**Debye temperature, mean nearest-neighbour distance, Young's modulus and elastic constant C44 of crystals of two elements, calculated values**

For 10 crystals of two elements, the Debye temperature, mean nearest-neighbour distance, Young's modulus and elastic constant C44 were computed with PBEsol in VASP. The table shows them.

| crystal | elastic Debye temperature (K) | mean nearest-neighbour distance (Å) | Young's modulus (GPa) | C44 (GPa) |
|---|---|---|---|---|
| YCd3 (Fm-3m) | 216 | 3.05 | 71 | 42 |
| EuSe (rock salt) | 248 | 2.98 | 89 | 24 |
| LiMg (P4/mmm) | 437 | 2.96 | 42 | 31 |
| TaNb6 (I4/mmm) | 239 | 2.83 | 95 | 22 |
| NbW2 (cubic Laves) | 298 | 2.78 | 213 | 94 |
| Hf2Ga (I4/mcm) | 291 | 2.76 | 173 | 92 |
| CuBr (rock salt) | 199 | 2.63 | 44 | 14 |
| Cr2In (I4/mmm) | 443 | 2.51 | 229 | 95 |
| NiAs2 (Pa-3) | 387 | 2.37 | 163 | 44 |
| PdP2 (Pa-3) | 524 | 2.25 | 236 | 72 |

The Young's modulus is highest for PdP2 (236 GPa) and lowest for LiMg (42 GPa). As a tendency, a higher elastic constant C44 goes with a higher Young's modulus. An exception is YCd3: its elastic constant C44 is higher than that of TaNb6 (42 GPa against 22 GPa), yet its Young's modulus is lower (71 GPa against 95 GPa).